### Computed band gap, mean nearest-neighbour distance and density for a set of crystals of space group P-43m

Using VASP with PBEsol, I calculated the band gap, mean nearest-neighbour distance and density of 10 crystals of space group P-43m, and these are the values. Only the mean atomic mass is not a calculated quantity here, since it follows from the formula.

```
crystal      band gap (eV)  mean atomic mass (u)  mean nearest-neighbour distance (Å)  density (g/cm³)
NaLi7Se4              2.91                  32.3                               2.5981              2.9
Mg3CdTe4              1.81                  87.0                               2.7906              4.3
Al3GaP4               1.49                  34.3                               2.3651              2.8
Mg3Ag2S4              1.09                  46.3                               2.5139              3.5
Zr3HfS8               0.86                  59.1                               2.5202              4.9
Ti4Pt4SnPb3           0.77                 142.7                               2.6830             11.8
Ga4Bi3Sb              0.00                 128.4                               2.6960              6.9
Cu3PSe4               0.00                  67.2                               2.3533              5.5
Ge7Sn                 0.00                  78.4                               2.4941              5.4
In4As3P               0.00                  89.4                               2.5916              5.4
```

The density ranges from 2.8 g/cm³ for Al3GaP4 to 11.8 g/cm³ for Ti4Pt4SnPb3. Broadly, the density rises with the mean atomic mass across the table, though not in every case. Compared with Cu3PSe4, Mg3CdTe4 has a higher mean atomic mass (87.0 u against 67.2 u) and still a density that is lower (4.3 g/cm³ against 5.5 g/cm³). I find Mg3CdTe4 less dense than Cu3PSe4, although its atoms are heavier. The explanation is the volume per atom, which is 33.591 Å³ for Mg3CdTe4 and 20.209 Å³ for Cu3PSe4.

With PBEsol, calculated band gaps usually come out smaller than measured values.